# Mean nearest-neighbour distance and elastic constant C44 of crystals that contain aluminium

The following table gives mean nearest-neighbour distance and elastic constant C44 for 14 crystals that contain aluminium, as calculated by VASP at the optB88-vdW level.

```
crystal,mean nearest-neighbour distance (Å),C44 (GPa)
NbAlRu2 (Heusler),2.677,108
YAl3 (Cu3Au type),3.017,55
ScAl (CsCl type),2.919,86
TaAlRu2 (Heusler),2.677,123
Al2CoNi (Heusler),2.486,120
Al3Co2 (P-3m1),2.424,74
AlRh (CsCl type),2.599,103
AlN (P-6m2),1.816,31
LiAlAg2 (Heusler),2.739,53
Al4PN3 (P-43m),2.001,120
Al2Co (antifluorite),2.444,47
YAlO3 (cubic perovskite),2.003,155
TiAl (P4/mmm),2.814,107
MnAlCoSi (F-43m),2.441,115
```

In this table, mean nearest-neighbour distance does not follow elastic constant C44 in any clear way.